**The density of states near the Fermi level, maximum shift of a host atom and outward shift of the neighbours of silicon vacancies**

In the following table I have gathered the density of states near the Fermi level, maximum shift of a host atom and outward shift of the neighbours of 12 silicon vacancies, which were obtained from PBEsol calculations carried out in VASP.

```
crystal    crystal structure                                                defect  DOS within 0.4 eV of the Fermi level (states/eV per atom)  max. shift of a host atom (Å)  mean outward shift of neighbours (Å)
MnSi                   P2_13                          Si vacancy, cell of 31 atoms                                                       0.81                           0.06                                   0.0
HfTaSi2               P4/mmm  Si vacancy (next to 4 Hf and 2 Ta), cell of 31 atoms                                                       0.47                           0.12                                   0.0
CoIrSi4                 R-3m           Si vacancy (10-fold site), cell of 23 atoms                                                       0.44                           0.19                                   0.0
WSi2                  I4/mmm                          Si vacancy, cell of 26 atoms                                                       0.33                           0.13                                   0.0
MgSi2B2                 Pnnm                          Si vacancy, cell of 29 atoms                                                       0.32                           0.29                                   0.1
MoSi3C4                 P3m1            Si vacancy (site 3 of 3), cell of 31 atoms                                                       0.28                           0.21                                   0.2
SiGe3Sn4                P3m1                          Si vacancy, cell of 31 atoms                                                       0.26                           1.93                                  -0.5
Si8GeC3                 P3m1            Si vacancy (site 3 of 8), cell of 35 atoms                                                       0.19                           0.48                                   0.0
Si5GeSnC5               P3m1            Si vacancy (site 2 of 5), cell of 35 atoms                                                       0.19                           0.43                                   0.4
Si5Sn                  P-3m1            Si vacancy (site 5 of 5), cell of 35 atoms                                                       0.17                           1.99                                  -0.6
Si6GeC5                   Cm            Si vacancy (site 4 of 6), cell of 23 atoms                                                       0.15                           0.44                                   0.1
SiC                     Imm2            Si vacancy (site 3 of 3), cell of 29 atoms                                                       0.13                           0.28                                   0.3
```

The maximum shift of a host atom and the density of states near the Fermi level appear to be inversely linked, since a larger maximum shift of a host atom generally comes with a lower density of states near the Fermi level in this set. One exception can be seen when comparing the Si vacancy in SiGe3Sn4 with the Si vacancy in SiC. Although the Si vacancy in SiGe3Sn4 has the larger maximum shift of a host atom (1.93 Å against 0.28 Å), its density of states near the Fermi level of 0.26 states/eV per atom is higher than that of the Si vacancy in SiC, which is 0.13 states/eV per atom. Taking only the 3 crystals that contain tin, the mean maximum shift of a host atom is 1.45 Å, while for the remaining crystals it is 0.24 Å.